# Computed values for point defects in crystals that contain aluminium: defect formation energy and maximum gap near the Fermi level

What follows is a table of 9 point defects in crystals that contain aluminium. The defect formation energy and maximum gap near the Fermi level given for each were calculated in GPAW with PBE.

| crystal | crystal structure | defect | defect formation energy (eV) | max. gap near the Fermi level (eV) |
|---|---|---|---|---|
| Ga3AlAs4 | Pm | Li interstitial, cell of 33 atoms | 0.2 | 0.443 |
| AlIn2As2P | Cm | As vacancy (next to 1 Al and 3 In), cell of 35 atoms | 2.7 | 0.488 |
| AlB2N3 | Cm | N vacancy (next to 2 B), cell of 29 atoms | 5.1 | 0.719 |
| InAlN2 | P3m1 | N vacancy (site 4 of 6), cell of 35 atoms | 1.0 | 0.861 |
| AlInAsP | Pmm2 | As-on-P antisite, cell of 32 atoms | 0.1 | 0.882 |
| Al6Sb2AsP3 | C2 | P-on-Sb antisite, cell of 36 atoms | -1.1 | 0.945 |
| Al2AsP | R3m | As-on-P antisite, cell of 28 atoms | 0.3 | 1.414 |
| Al3InN4 | Pm-3m | Al-on-In antisite, cell of 32 atoms | -4.9 | 2.006 |
| MgAl2O4 | spinel | Al vacancy, cell of 27 atoms | 11.7 | 4.255 |

The highest defect formation energy in the table belongs to the Al vacancy in MgAl2O4 (11.7 eV), the lowest to the Al-on-In antisite in Al3InN4 (-4.9 eV). One looks in vain here for a clear link between the defect formation energy and the maximum gap near the Fermi level. The defect energies assume neutral defects, with atoms exchanged with the pure elements.